Calculated values of volume per atom, band gap and Debye temperature are given below for 10 crystals of space group Cmm2. All were obtained with PBEsol using VASP 6.6.1.

```
crystal      volume per atom (Å³)  band gap (eV)  elastic Debye temperature (K)
Li3TaTe2Se2                  32.1           1.97                         111.64
Mg3HgSe2S2                   24.9           1.47                         225.32
Ba2TeS5                      24.7           0.97                         277.79
TiTaW2                       16.2           0.00                         293.87
TaW2Mo                       16.0           0.00                         365.74
SiGePb2O8                    11.2           0.00                         464.58
HfGe2SnO8                    10.8           1.79                         583.77
Hf2SiGeO8                    10.4           2.74                         611.82
TaWMo2Si8                    13.6           0.00                         629.01
HfSiGeSnO8                   10.4           2.08                         631.61
```

The highest Debye temperature in the table is found for HfSiGeSnO8 (631.61 K), the lowest for Li3TaTe2Se2 (111.64 K). Crystals with a larger volume per atom tend to have a lower Debye temperature.

An exception is formed by TaWMo2Si8 and HfGe2SnO8: the volume per atom of TaWMo2Si8 (13.6 Å³) is larger than that of HfGe2SnO8 (10.8 Å³), yet its Debye temperature (629.01 K) is higher than that of HfGe2SnO8 (583.77 K). The 4 crystals that contain silicon have a mean Debye temperature of 584.25 K, the others one of 309.69 K.